The table lists the surface energy, mean nearest-neighbour distance, electron affinity and band gap of 14 films with (11-20) faces, calculated with PBE in GPAW.

| crystal | crystal structure | film | surface energy (J/m²) | mean nearest-neighbour distance (Å) | electron affinity (eV) | band gap (eV) |
|---|---|---|---|---|---|---|
| Ga2SbAs(11-20) | R3m | 6.3 Å | 0.5 | 2.54 | 4.614 | 0.18 |
| Si2Pb(11-20) | P3m1 | 4.2 Å | 0.6 | 2.49 | 4.307 | 0.58 |
| AlInSbP(11-20) | R3m | 10.8 Å | 0.5 | 2.49 | 4.188 | 0.81 |
| InSb(11-20) | wurtzite | 7.0 Å | 0.3 | 2.85 | 4.163 | 0.75 |
| Hg2SeS(11-20) | P3m1 | 4.3 Å | 0.1 | 2.51 | 4.163 | 1.46 |
| GeTe(11-20) | R3m | 12.7 Å | 0.2 | 2.81 | 4.099 | 0.67 |
| CdS(11-20) | wurtzite | 4.2 Å | 0.3 | 2.47 | 3.855 | 2.31 |
| AlAs(11-20) | wurtzite | 16.2 Å | 0.6 | 2.46 | 3.787 | 1.52 |
| ZnTe(11-20) | wurtzite | 10.9 Å | 0.2 | 2.63 | 3.467 | 1.85 |
| Al2CS(11-20) | P3m1 | 3.5 Å | 0.9 | 1.96 | 3.451 | 1.81 |
| SnPb2SeS2(11-20) | P3m1 | 8.5 Å | 0.2 | 2.73 | 3.335 | 1.09 |
| Li4SeS(11-20) | R-3m | 6.2 Å | 0.5 | 2.44 | 2.265 | 2.97 |
| Cs2IF(11-20) | R-3m | 9.6 Å | 0.0 | 3.10 | 1.715 | 3.44 |
| Sr2ClF3(11-20) | R3m | 6.3 Å | 0.5 | 2.45 | 1.398 | 4.73 |

Across the table the mean nearest-neighbour distance ranges from 1.96 Å for Al2CS(11-20) to 3.10 Å for Cs2IF(11-20). The surface energy mostly runs against the mean nearest-neighbour distance. A crystal whose mean nearest-neighbour distance is larger usually has a lower surface energy. Compare InSb(11-20) and Hg2SeS(11-20): the mean nearest-neighbour distance of InSb(11-20) is larger (2.85 Å against 2.51 Å), while its surface energy of 0.3 J/m² is higher than the 0.1 J/m² of Hg2SeS(11-20). Ga2SbAs(11-20) and Hg2SeS(11-20) are almost equal in mean nearest-neighbour distance, 2.54 Å and 2.51 Å, while the surface energy is 0.5 J/m² for Ga2SbAs(11-20) and 0.1 J/m² for Hg2SeS(11-20).